Below you'll find maximum zone-centre phonon frequency without LO shift, minimum optical phonon frequency and density for 9 crystals of space group Imm2. These are calculated values. I used LAMMPS with Stillinger-Weber.

| crystal | max. phonon at Γ, no LO shift (cm⁻¹) | min. optical phonon at Γ (cm⁻¹) | density (g/cm³) |
|---|---|---|---|
| Zn3TeSe2 | 324.2 | 90 | 5.39 |
| Zn3Te2Se | 311.1 | 77 | 5.55 |
| Zn5Te2Se3 | 325.6 | 63 | 5.43 |
| Cd5TeSe2S2 | 360.9 | 60 | 5.48 |
| Zn4CdTeSe4 | 328.4 | 50 | 5.47 |
| ZnCdHgTe3 | 257.8 | 48 | 6.60 |
| CdHg2Te2S | 343.9 | 48 | 7.25 |
| CdHg4Se5 | 239.3 | 41 | 7.75 |
| Zn3Hg2Te4Se | 295.0 | 36 | 6.74 |

Crystals with a higher density mostly have a lower minimum optical phonon frequency. It's a tendency, not a rule. Zn3Te2Se and Zn4CdTeSe4 go against this. Zn3Te2Se has the higher density of the two (5.55 g/cm³ against 5.47 g/cm³), but its minimum optical phonon frequency is higher: 77 cm⁻¹ against 50 cm⁻¹.

Keep in mind that some of these crystals exist only on paper. The calculations do not tell us whether all of them can be made.